# Calculated density, elastic constant C11, bulk modulus and maximum zone-centre phonon frequency without LO shift of crystals of space group P3m1

For 13 crystals of space group P3m1, density, elastic constant C11, bulk modulus and maximum zone-centre phonon frequency without LO shift were computed at the MACE-MPA-0 level using MACE 0.3.16 and are summarized in the table.

| crystal | density (g/cm³) | C11 (GPa) | bulk modulus (GPa) | max. phonon at Γ, no LO shift (cm⁻¹) |
|---|---|---|---|---|
| Nb4MoCN4 | 8.169 | 566 | 364 | 572.52 |
| TaVMoC3 | 9.780 | 542 | 337 | 616.19 |
| NbRuMo | 10.039 | 391 | 264 | 209.64 |
| Hf3Ta3Al2C4 | 11.517 | 379 | 189 | 592.20 |
| TaSi2C3 | 6.380 | 321 | 180 | 785.13 |
| La5YO9 | 6.382 | 183 | 110 | 502.88 |
| Al6CoNiRu | 4.470 | 166 | 109 | 295.32 |
| Al2Ga3InP6 | 3.584 | 142 | 82 | 432.06 |
| GaIn3As2N2 | 5.906 | 118 | 75 | 506.35 |
| BaZn2AsP | 5.232 | 101 | 58 | 247.98 |
| AlGa4InSb6 | 5.174 | 80 | 47 | 291.46 |
| MgSnPbS3 | 5.286 | 80 | 56 | 285.06 |
| GePb3C2 | 8.776 | 76 | 54 | 418.41 |

Among the listed crystals, bulk modulus is highest for Nb4MoCN4 (364 GPa) and lowest for AlGa4InSb6 (47 GPa). A higher elastic constant C11 is mostly accompanied by a higher bulk modulus. AlGa4InSb6 deviates from this trend: its elastic constant C11 (80 GPa) exceeds that of GePb3C2 (76 GPa), yet its bulk modulus (47 GPa) is lower than that of GePb3C2 (54 GPa). The 3 crystals that contain molybdenum have a mean bulk modulus of 322 GPa, against 96 GPa for the remainder.